The table below lists maximum zone-centre phonon frequency without LO shift, mean nearest-neighbour distance, longitudinal speed of sound and Poisson's ratio for 13 crystals that contain cobalt. All values were calculated at the PET-OMat-S level with UPET.

| crystal | structure | max. phonon at Γ, no LO shift (cm⁻¹) | mean nearest-neighbour distance (Å) | longitudinal speed of sound (km/s) | Poisson's ratio |
|---|---|---|---|---|---|
| Fe2CoPb | F-43m | 209 | 2.640 | 3.98 | 0.328 |
| CoNiPdRu | Pmmm | 235 | 2.578 | 5.38 | 0.302 |
| Mn2Co3Pt3 | Pmm2 | 248 | 2.531 | 3.76 | 0.148 |
| NbCo2Ni | Pmm2 | 255 | 2.460 | 5.70 | 0.298 |
| MnGaCo2 | Heusler | 260 | 2.464 | 6.18 | 0.282 |
| Co2NiRh | Pmm2 | 272 | 2.517 | 5.35 | 0.243 |
| Ti3Co2Pt2Si | Pm | 372 | 2.409 | 4.91 | 0.380 |
| Co2Pt2SiGe | Pm | 372 | 2.377 | 4.42 | 0.380 |
| Nb3Co6AgW3 | Cm | 373 | 2.491 | 5.30 | 0.303 |
| ZrCo6SiGe5 | P6mm | 404 | 2.443 | 6.10 | 0.263 |
| AlCo4Mo | F-43m | 414 | 2.447 | 6.17 | 0.320 |
| Hf2Co4Si3Ge | Amm2 | 493 | 2.363 | 5.74 | 0.284 |
| MnCoNi2B4 | Pm | 771 | 1.958 | 7.74 | 0.291 |

In this table the maximum zone-centre phonon frequency without LO shift is highest for MnCoNi2B4 and lowest for Fe2CoPb, with values of 771 cm⁻¹ and 209 cm⁻¹. In general, the maximum zone-centre phonon frequency without LO shift is lower where the mean nearest-neighbour distance is larger. The relation is a tendency, not a rule. The tendency does not hold for AlCo4Mo compared with Co2Pt2SiGe. With a larger mean nearest-neighbour distance (2.447 Å, against 2.377 Å for Co2Pt2SiGe), AlCo4Mo has a higher maximum zone-centre phonon frequency without LO shift, 414 cm⁻¹ against 372 cm⁻¹.